The transverse speed of sound, lattice parameter c, Poisson's ratio and shear modulus of 10 crystals of space group P6_222 follow. They were calculated with the unnamed plane-wave code, using r2SCAN.

```
crystal	transverse speed of sound (km/s)	c (Å)	Poisson's ratio	shear modulus (GPa)
WSi2	4.082	6.6085	0.22	166.0
NbSi2	5.180	6.5788	0.18	152.1
MoSn2	2.918	7.4495	0.25	80.7
ZnTe	2.214	9.7172	0.26	30.3
NbPb2	2.030	7.6237	0.27	50.0
NbGe2	3.808	6.7741	0.20	118.2
MoSi2	5.101	6.5762	0.20	164.8
WGe2	3.003	6.7719	0.26	109.0
TaSi2	4.151	6.5545	0.18	157.0
VSi2	5.857	6.3201	0.17	162.8
```

As a rule, the Poisson's ratio is lower where the transverse speed of sound is higher. The rule is not strict. Not every pair fits. For WSi2 the transverse speed of sound is 4.082 km/s and the Poisson's ratio is 0.22. For NbGe2 they are 3.808 km/s and 0.20. The Poisson's ratio of WSi2 is higher, although its transverse speed of sound is higher. Split the table. The 5 crystals that contain silicon average 0.19 in Poisson's ratio. The others average 0.25. The Poisson's ratio ranges from 0.17 for VSi2 to 0.27 for NbPb2.